**Point defects in crystals that contain nitrogen: change in volume per atom and distance to the site's neighbours**

Listed are 12 point defects in crystals that contain nitrogen with their change in volume per atom and distance to the site's neighbours, as calculated with PET-MAD-S 1.6 in UPET 0.3.1.

| crystal | crystal structure | defect | change in volume (%) | mean distance to neighbours (Å) |
|---|---|---|---|---|
| Hf2Nb3WN6 | P3m1 | 8.33% Ta | 0.0 | 2.19 |
| TaNbN2 | P3m1 | 16.7% Mo | -0.4 | 2.19 |
| TiNbCN | I-4m2 | 25% B | 1.6 | 2.20 |
| TiN | rock salt | 3.7% O | 0.1 | 2.21 |
| In2AsN | R3m | 12.5% Sn | 1.3 | 2.27 |
| HfMoN2 | P-6m2 | O-doped, cell of 36 atoms | 0.4 | 2.27 |
| WN | WC type | S-doped, cell of 36 atoms | 2.7 | 2.33 |
| MoN | P6_3/mmc | 25% Lu | 6.9 | 2.35 |
| Al2In2PN3 | Pmm2 | 8.33% Ge | 5.3 | 2.37 |
| Al2Ga4As5N | Pm | Ge-doped, cell of 24 atoms | 0.4 | 2.42 |
| ZrN | rock salt | F-doped, cell of 32 atoms | 1.0 | 2.48 |
| Zr4HfTiN6 | Cm | 16.7% Se | 12.1 | 2.57 |

The 3 crystals that contain niobium have a mean distance to the site's neighbours of 2.19 Å, the others one of 2.36 Å. A larger change in volume per atom generally goes with a larger distance to the site's neighbours in this set. Against this tendency, TiNbCN with 25% B has a larger change in volume per atom than Ge-doped Al2Ga4As5N (1.6 % against 0.4 %) and still a smaller distance to the site's neighbours (2.20 Å against 2.42 Å).